### Crystals that contain tungsten compared by volume per atom and density

Here are 10 crystals that contain tungsten with their volume per atom and density. The values come from PBE calculations run in SIESTA. The mean atomic mass column comes straight from the formula, not from the calculations.

| crystal | volume per atom (Å³) | mean atomic mass (u) | density (g/cm³) |
|---|---|---|---|
| Ta2NbWO8 (C2/m) | 11.8 | 64 | 8.980 |
| WMo2N3 (P-3m1) | 10.2 | 70 | 11.364 |
| WN (P6_3mc) | 10.3 | 99 | 15.904 |
| TiW4 (Fmmm) | 16.3 | 157 | 16.006 |
| TaW3 (Cmmm) | 16.6 | 183 | 18.266 |
| TaNbW12 (Cmmm) | 16.5 | 177 | 17.853 |
| FeW (Cmmm) | 14.0 | 120 | 14.237 |
| HfTiW2O8 (Cmmm) | 11.6 | 60 | 8.599 |
| TaWO4 (P-42_1m) | 11.7 | 71 | 10.126 |
| TaW2 (Fmmm) | 16.8 | 183 | 18.094 |

There is a general tendency for the volume per atom to be larger where the mean atomic mass is higher, with some exceptions. One exception is WN compared with Ta2NbWO8: the mean atomic mass of WN is higher (99 u against 64 u), but its volume per atom is smaller, at 10.3 Å³ against 11.8 Å³. The largest volume per atom here belongs to TaW2, at 16.8 Å³. The smallest volume per atom belongs to WMo2N3, at 10.2 Å³. Taking the 3 crystals that contain oxygen as one group, their mean volume per atom is 11.7 Å³, while the other crystals average 14.4 Å³. Volumes from PBE are typically slightly too large, so the densities are slightly underestimated.